### Poisson's ratio, longitudinal speed of sound and density of crystals that contain hydrogen

Below you'll find the Poisson's ratio, longitudinal speed of sound and density of 12 crystals that contain hydrogen. Everything was calculated in UPET at the PET-MAD-S 1.6 level.

```
crystal,structure,Poisson's ratio,longitudinal speed of sound (km/s),density (g/cm³)
BaLiH3,cubic perovskite,0.0733,4.869,3.85
NaH,rock salt,0.1083,5.739,1.46
BaSrH4,P4/mmm,0.1476,4.490,3.41
Rb2KScH6,Fm-3m,0.1825,4.271,2.35
Li4PH,I4_1/a,0.1850,7.146,1.13
SrCaH4,Pmc2_1,0.1971,5.578,2.74
Rb3NaH4,C2,0.2105,3.245,2.52
LiPbH3,cubic perovskite,0.2274,3.635,6.82
Sr2PH,P4/mmm,0.2278,4.793,3.44
BaHF,half-Heusler,0.2498,4.192,4.34
ZrHfH4,R-3m,0.3884,4.054,8.42
LiAg3Pd2H4,Amm2,0.4011,3.403,8.14
```

The range of Poisson's ratio runs from 0.0733 for BaLiH3 up to 0.4011 for LiAg3Pd2H4. There's a general trend here: the higher the Poisson's ratio, the higher the density, more or less. Li4PH and BaLiH3 don't follow the trend. The Poisson's ratio of Li4PH is 0.1850, that of BaLiH3 0.0733, yet Li4PH has the lower density: 1.13 g/cm³ against 3.85 g/cm³. LiPbH3 and Sr2PH show that matching Poisson's ratio doesn't mean matching density: 0.2274 and 0.2278 for Poisson's ratio, but 6.82 g/cm³ and 3.44 g/cm³ for density.